## A survey of mean nearest-neighbour distance and surface energy in films with (11-20) faces that contain fluorine

Listed below are 10 films with (11-20) faces that contain fluorine together with their mean nearest-neighbour distance and surface energy, as calculated with r2SCAN in VASP 6.6.1.

| crystal | crystal structure | film | mean nearest-neighbour distance (Å) | surface energy (J/m²) |
|---|---|---|---|---|
| LaSeF(11-20) | P6_3/mmc | 6.3 Å | 2.51 | 0.91 |
| Ag2F(11-20) | CdI2 type | 5.9 Å | 2.43 | 0.80 |
| LuF3(11-20) | P-3m1 | 3.9 Å | 2.14 | 0.34 |
| NaBiF4(11-20) | R-3m | 8.0 Å | 2.24 | 0.30 |
| PbClF(11-20) | P6_3/mmc | 8.5 Å | 2.50 | 0.30 |
| BaAgF6(11-20) | R-3m | 3.8 Å | 2.08 | 0.24 |
| KAsF6(11-20) | R-3 | 3.7 Å | 1.86 | 0.13 |
| RbAsF6(11-20) | R-3 | 11.4 Å | 1.89 | 0.12 |
| CsSbF6(11-20) | R-3 | 3.8 Å | 2.04 | 0.12 |
| CsAsF6(11-20) | R-3 | 7.4 Å | 1.91 | 0.10 |

Of the crystals in the table, LaSeF(11-20) has the largest mean nearest-neighbour distance, at 2.51 Å, and KAsF6(11-20) the smallest, at 1.86 Å. The surface energy and the mean nearest-neighbour distance broadly go together: where the surface energy is higher, the mean nearest-neighbour distance is usually larger as well. The tendency breaks down for KAsF6(11-20) and CsAsF6(11-20): KAsF6(11-20) has the higher surface energy of the two (0.13 J/m² against 0.10 J/m²), yet its mean nearest-neighbour distance (1.86 Å) is smaller than that of CsAsF6(11-20) (1.91 Å).